This section collects work function and mean nearest-neighbour distance for 12 films with (111) faces. All values are my own PBE results from GPAW 26.7.0.

```
crystal,crystal structure,film,work function (eV),mean nearest-neighbour distance (Å)
V2Co3Si4(111),–,"9 Å, V at the surface",3.289,2.31
Co3Ru2(111),–,"10 Å, Ru at the surface",5.199,2.44
TaCo3(111),Cu3Au type,4.2 Å,4.744,2.45
CoRh(111),–,"8 Å, Rh at the surface",5.133,2.49
Cu3Au(111),Cu3Au type,6.6 Å,4.835,2.63
Ta4W(111),–,"10 Å, W at the surface",4.241,2.68
Rh(111),fcc,8.7 Å,5.130,2.69
Pt(111),–,"9 Å, Pt at the surface",5.674,2.80
Pd3Sn(111),Cu3Au type,4.7 Å,4.853,2.80
Au(111),fcc,9.6 Å,5.176,2.94
Sr6CaY(111),–,"14 Å, Y at the surface",2.683,3.97
Sr3Ca(111),Cu3Au type,10.2 Å,2.626,4.08
```

The mean nearest-neighbour distance ranges from 2.31 Å for V2Co3Si4(111) to 4.08 Å for Sr3Ca(111). For these crystals, mean nearest-neighbour distance and work function appear unrelated.